For 18 crystals that contain tin, the density and volume per atom were calculated with rev-vdW-DF2, using VASP 6.6.1. The values are given in the table below. The mean atomic mass in the table is not a result of the calculations but follows from the formula.

| crystal | structure | density (g/cm³) | volume per atom (Å³) | mean atomic mass (u) |
|---|---|---|---|---|
| WSnTe4 | P-6m2 | 8.00 | 28.107 | 135 |
| SnPb4Se4S | I4mm | 7.57 | 28.402 | 130 |
| La2SnPbO2 | P4mm | 7.45 | 23.608 | 106 |
| LaSnO | P4/nmm | 6.53 | 23.187 | 91 |
| SnSeO | P3m1 | 6.48 | 18.266 | 71 |
| PtSn4Se8S2 | P3m1 | 6.21 | 24.345 | 91 |
| CuSnO2 | Cm | 6.03 | 14.755 | 54 |
| Cd3Sn5Se8 | Fmm2 | 5.95 | 27.272 | 98 |
| Sn2TeSe2S | Pm | 5.71 | 26.924 | 93 |
| GeSnTeS | Pmc2_1 | 5.37 | 27.119 | 88 |
| SnS | Cmcm | 5.19 | 24.120 | 75 |
| HfSnS4 | C2/m | 5.18 | 22.739 | 71 |
| Ti2Si3Sn2C3 | R3m | 4.87 | 15.453 | 45 |
| MgSn2O3 | Cmme | 4.74 | 18.075 | 52 |
| Si6Ge3Sn2C5 | P3m1 | 4.60 | 15.423 | 43 |
| Ge2SnSb2S6 | R3m | 4.54 | 23.259 | 64 |
| MgSnO2 | Imma | 4.29 | 16.939 | 44 |
| Ca2SnPCl3 | P4/mmm | 3.00 | 26.569 | 48 |

Of the crystals listed, SnPb4Se4S has the largest volume per atom, at 28.402 Å³, and CuSnO2 the smallest, at 14.755 Å³. As a rule, the crystals with the higher mean atomic mass are also those with the larger volume per atom. An exception is found in La2SnPbO2 and GeSnTeS: La2SnPbO2 has the higher mean atomic mass of the two (106 u against 88 u), yet its volume per atom is smaller than that of GeSnTeS (23.608 Å³ against 27.119 Å³). A mean volume per atom of 27.383 Å³ is found for the 3 crystals that contain tellurium, compared with 21.494 Å³ for the rest.